# Calculated density and volume per atom of crystals that contain platinum

Calculations with MACE-MPA-0+D3(BJ) in MACE provided the density and volume per atom for the 9 crystals that contain platinum in the following table.

| crystal | structure | density (g/cm³) | volume per atom (Å³) |
|---|---|---|---|
| PtSnSe | P2_13 | 10.4 | 20.84 |
| Pt2SeS3 | P3m1 | 8.0 | 19.65 |
| Rb2PtCl4 | P4/mmm | 3.8 | 31.87 |
| HfPtSe3S | Pm | 8.2 | 21.70 |
| PtSiTeSe2S | Cm | 7.0 | 21.50 |
| La2Pt2BiSb | P-4m2 | 10.5 | 26.23 |
| Ti2Pt2SiGe | R3m | 9.5 | 17.03 |
| PtS2 | CdI2 type | 7.9 | 18.27 |
| LaPtSb | half-Heusler | 9.9 | 25.56 |

- For volume per atom, the extremes are Rb2PtCl4 with 31.87 Å³ and Ti2Pt2SiGe with 17.03 Å³.
- No clear connection between volume per atom and density appears in these data.
- All densities here follow from one relation: mean atomic mass over volume per atom, converted from u/Å³ to g/cm³ by a factor of 1.6605.
- Averaged over the 4 crystals that contain sulfur, the volume per atom is 20.28 Å³, compared with 24.31 Å³ for the rest.